Computed ionisation energy, layer spacing and energy above the bulk of sheets that contain antimony

We ran rev-vdW-DF2 calculations in VASP on 6 sheets that contain antimony, and the table shows the resulting ionisation energy, layer spacing and energy above the bulk.

```
crystal,ionisation energy (eV),layer spacing (Å),energy above the bulk (J/m²)
BiSb3Se6,5.535,9.575,0.342
BiSbTeSe2,5.561,9.752,0.356
Sb4Te5Se,4.983,10.129,0.363
Bi3SbTe6,5.192,10.291,0.343
PbSb2Te4,4.963,13.968,0.370
Ge2Sb2Se5,5.150,16.126,0.330
```

The ionisation energy ranges from 4.963 eV for PbSb2Te4 up to 5.561 eV for BiSbTeSe2. As a rule of thumb for this table, a higher ionisation energy goes along with a smaller layer spacing, though not in every case. One exception to this is BiSbTeSe2, which has a higher ionisation energy than BiSb3Se6 (5.561 eV against 5.535 eV), yet its layer spacing of 9.752 Å is larger than the 9.575 Å of BiSb3Se6.